### Crystals of the CsCl type and their lattice parameter a and density

The following table gives calculated values for the lattice parameter a and density of 8 crystals of the CsCl type. All values come from RPBE calculations performed in GPAW.

```json
[
  {"crystal": "GaF", "a (Å)": 3.1942, "density (g/cm³)": 4.52},
  {"crystal": "InPd", "a (Å)": 3.3337, "density (g/cm³)": 9.92},
  {"crystal": "NaCl", "a (Å)": 3.5855, "density (g/cm³)": 2.10},
  {"crystal": "SnS", "a (Å)": 3.5863, "density (g/cm³)": 5.43},
  {"crystal": "LiHg", "a (Å)": 3.4256, "density (g/cm³)": 8.57},
  {"crystal": "YHg", "a (Å)": 3.7709, "density (g/cm³)": 8.96},
  {"crystal": "AlO", "a (Å)": 2.7915, "density (g/cm³)": 3.28},
  {"crystal": "CuO", "a (Å)": 2.6718, "density (g/cm³)": 6.92}
]
```

At the upper end of the range of lattice parameters a stands YHg with 3.7709 Å, and at the lower end CuO with 2.6718 Å. Within this set, the density does not follow the lattice parameter a in any recognizable way.